This memo reports band gap, transverse speed of sound and longitudinal speed of sound for 15 crystals of space group C2/m. All values come from PBEsol calculations in the unnamed plane-wave code.

```
crystal     band gap (eV)  transverse speed of sound (km/s)  longitudinal speed of sound (km/s)
Li3AlGa2O6            4.5                              4.39                               7.467
Y2Hf2O7               4.3                              2.22                               4.964
LuYO3                 4.1                              2.50                               5.272
Ca2MgHg3O6            2.3                              1.74                               3.961
Zn2CdC3N6             2.1                              2.62                               5.879
ScIn2Cu3O6            1.1                              2.54                               5.673
Bi8TeSe3O8            0.2                              1.94                               3.724
TaWSi4                0.0                              4.26                               6.811
HfZn3AlGa2            0.0                              2.68                               4.651
ZrTa4C5               0.0                              4.17                               6.932
W2S3O3                0.0                              2.44                               4.100
GeSn2Se4              0.0                              1.66                               3.422
NiCuAg2Sn4            0.0                              2.03                               3.984
TaPt5                 0.0                              2.26                               4.526
CaAu2Sn2              0.0                              1.43                               3.229
```

A higher longitudinal speed of sound usually goes with a higher transverse speed of sound in this set. Y2Hf2O7 and W2S3O3 go the other way. Y2Hf2O7 has the higher longitudinal speed of sound, 4.964 km/s against 4.100 km/s, and still its transverse speed of sound is lower, 2.22 km/s against 2.44 km/s. Splitting the table, the 3 crystals that contain tin give a mean longitudinal speed of sound of 3.545 km/s, the remaining ones 5.330 km/s.